Crystals of space group P4/mmm that contain oxygen: Drude plasma energy, formation energy and lattice parameter a

The following table gives Drude plasma energy, formation energy and lattice parameter a for 10 crystals of space group P4/mmm that contain oxygen. The values were obtained from PBEsol calculations performed with the unnamed code.

```
crystal,Drude plasma energy (eV),formation energy (eV/atom),a (Å)
ZrHfCO,6.9,-1.737,3.25
HfTiCO,6.5,-1.729,3.10
Zr2Hf2O,4.9,-1.127,4.45
SrAgO2,4.5,-1.552,4.17
CaCuO2,4.4,-1.851,3.82
La2Y2O,4.2,-1.139,4.76
SrCuO2,4.1,-1.786,3.89
SrLiO2,3.7,-1.930,3.89
Lu2Y2O,3.5,-1.139,4.94
Y2Sc2O,3.5,-1.200,4.95
```

For the 3 crystals that contain hafnium, the Drude plasma energy averages 6.1 eV. The remaining crystals average 4.0 eV. Crystals with a higher Drude plasma energy tend to have a smaller lattice parameter a. Zr2Hf2O and SrCuO2 run against this tendency. The Drude plasma energy of Zr2Hf2O is higher (4.9 eV against 4.1 eV), yet its lattice parameter a is larger (4.45 Å against 3.89 Å).